Crystals of space group Cmm2: volumes per atom

For 7 crystals of space group Cmm2, the volumes per atom were calculated with PET-OMat-S using UPET, and the results are given below. No calculation is required for the mean atomic mass, which is fixed by the formula.

```json
[
  {"crystal": "TiTaW2", "mean atomic mass (u)": 149.1, "volume per atom (Å³)": 16.787},
  {"crystal": "SiGe7", "mean atomic mass (u)": 67.1, "volume per atom (Å³)": 23.396},
  {"crystal": "HfTiTa2O8", "mean atomic mass (u)": 59.7, "volume per atom (Å³)": 12.010},
  {"crystal": "HfTiNb2O8", "mean atomic mass (u)": 45.0, "volume per atom (Å³)": 12.069},
  {"crystal": "Si5Ge3", "mean atomic mass (u)": 44.8, "volume per atom (Å³)": 21.523},
  {"crystal": "HfTiV2O8", "mean atomic mass (u)": 38.0, "volume per atom (Å³)": 10.986},
  {"crystal": "Ti2VMoO8", "mean atomic mass (u)": 30.9, "volume per atom (Å³)": 10.929}
]
```

Among the listed crystals, the volume per atom of SiGe7 is largest and that of Ti2VMoO8 is smallest, with 23.396 Å³ and 10.929 Å³ respectively. For most crystals in the table, a higher mean atomic mass is accompanied by a larger volume per atom. One deviation is found for HfTiTa2O8 and Si5Ge3. The mean atomic mass is 59.7 u for HfTiTa2O8 and 44.8 u for Si5Ge3, while the volume per atom is 12.010 Å³ and 21.523 Å³, so the volume per atom of HfTiTa2O8 is smaller despite its higher mean atomic mass. When one element is exchanged for the next heavier member of its group, as in HfTiV2O8 10.986 Å³, HfTiNb2O8 12.069 Å³, HfTiTa2O8 12.010 Å³, the volume per atom increases at some steps and decreases at others.